Defect formation energy, maximum shift of a host atom, density of states near the Fermi level and outward shift of the neighbours in point defects in crystals that contain tellurium

Calculations with rev-vdW-DF2, performed in VASP 6.6.1, provide the defect formation energy, maximum shift of a host atom, density of states near the Fermi level and outward shift of the neighbours of 9 point defects in crystals that contain tellurium, which are shown in the table.

| crystal | crystal structure | defect | defect formation energy (eV) | max. shift of a host atom (Å) | DOS within 0.4 eV of the Fermi level (states/eV per atom) | mean outward shift of neighbours (Å) |
|---|---|---|---|---|---|---|
| GaGe2SbTe5 | P3m1 | Te vacancy (next to 3 Ga), cell of 35 atoms | 1.0 | 0.305 | 0.32 | 0.303 |
| CdSnTeSe | R3m | Te-on-Se antisite, cell of 28 atoms | 0.1 | 0.120 | 0.19 | 0.117 |
| Hf3Te3Se2S | P3m1 | Se-on-S antisite, cell of 36 atoms | 0.5 | 0.045 | 0.23 | 0.039 |
| PtTe | R-3m | Te vacancy, cell of 27 atoms | 1.8 | 0.200 | 0.50 | −0.014 |
| ZrPbTe3 | R3m | Zr vacancy, cell of 34 atoms | 3.5 | 0.119 | 0.37 | −0.017 |
| NiTe2 | CdI2 type | Ni-on-Te antisite, cell of 27 atoms | 1.3 | 0.373 | 0.53 | −0.145 |
| TaMoTe4 | P-6m2 | Mo-on-Te antisite (next to 3 Mo), cell of 24 atoms | 4.0 | 0.171 | 0.63 | −0.165 |
| PdPtTe2 | R3m | Pt-on-Te antisite (next to 3 Pd), cell of 28 atoms | 1.8 | 0.322 | 0.51 | −0.309 |
| NiPtTe2 | R3m | Pt vacancy, +1.5% biaxial strain in the (0001) plane, cell of 27 atoms | 1.3 | 0.715 | 0.55 | −0.545 |

The outward shift of the neighbours and the density of states near the Fermi level tend to move in opposite directions: most crystals with a larger outward shift of the neighbours have a lower density of states near the Fermi level. The comparison of the Te vacancy in GaGe2SbTe5 with the Te-on-Se antisite in CdSnTeSe runs against this pattern. Although the Te vacancy in GaGe2SbTe5 has a larger outward shift of the neighbours (0.303 Å versus 0.117 Å), its density of states near the Fermi level of 0.32 states/eV per atom is higher than that of the Te-on-Se antisite in CdSnTeSe (0.19 states/eV per atom). The values of density of states near the Fermi level span the interval between the Te-on-Se antisite in CdSnTeSe, at 0.19 states/eV per atom, and the Mo-on-Te antisite in TaMoTe4, at 0.63 states/eV per atom.